Calculation results for crystals that contain germanium, volume per atom and formation energy

This table holds calculated volume per atom and formation energy for 7 crystals that contain germanium. The method was optB86b-vdW, run in VASP.

\begin{tabular}{lrrr}
\hline
crystal & structure & volume per atom (Å³) & formation energy (eV/atom) \\
\hline
Si2GeSnO8 & P2/m & 9.37 & -2.27 \\
TiNi4Ge3 & Im-3m & 12.69 & -0.28 \\
Ba2GePbO6 & P4/mmm & 14.37 & -2.13 \\
Ir4SiGe & R-3m & 15.43 & -0.19 \\
AlGe & Cmmm & 17.90 & 0.18 \\
VGe2Pb & P4/mmm & 23.87 & 0.49 \\
Ge2SnPb & P-4m2 & 31.28 & 0.17 \\
\hline
\end{tabular}

In most pairs of crystals, the one with the larger volume per atom also has the higher formation energy. Check Ba2GePbO6 and TiNi4Ge3 for yourself. Ba2GePbO6 has the larger volume per atom (14.37 Å³, against 12.69 Å³ for TiNi4Ge3), yet its formation energy (-2.13 eV/atom) is lower than that of TiNi4Ge3 (-0.28 eV/atom). The mean volume per atom is 23.17 Å³ for the 3 crystals that contain lead. It is 13.85 Å³ for the remaining ones. Ge2SnPb has the largest volume per atom in the table, at 31.28 Å³. Si2GeSnO8 has the smallest, at 9.37 Å³.